This page collects calculated density and volume per atom for 8 crystals of space group P2/m. The calculations were carried out in SIESTA at the vdW-DF-C09 level. Unlike the other columns, the mean atomic mass follows directly from the formula.

| crystal | density (g/cm³) | volume per atom (Å³) | mean atomic mass (u) |
|---|---|---|---|
| TaPt2SnS8 | 6.699 | 19.549 | 78.86 |
| BaZrAl4Ge4 | 4.812 | 21.636 | 62.70 |
| HfPtTe4 | 8.792 | 27.826 | 147.33 |
| SiSeS | 3.924 | 19.623 | 46.37 |
| TaSnSe4 | 6.931 | 24.577 | 102.59 |
| ZrSnSe4 | 5.696 | 25.551 | 87.64 |
| Bi4Se3S3 | 7.093 | 27.367 | 116.90 |
| NbInP2Br2 | 4.896 | 24.275 | 71.58 |

When the crystals are compared by mean atomic mass, those with the higher values are mostly found to have a higher density too. An exception is found for ZrSnSe4 and TaPt2SnS8: the mean atomic mass of ZrSnSe4 is higher (87.64 u against 78.86 u), yet its density is lower (5.696 g/cm³ against 6.699 g/cm³). The lower density of ZrSnSe4 compared with TaPt2SnS8 comes from the room its atoms take up: 25.551 Å³ per atom, against 19.549 Å³. Its atoms are heavier, but density is the mean atomic mass over the volume per atom, and here the difference in volume dominates. Calculations of this kind do not show whether all of these crystals can be made. Some of them exist only on paper.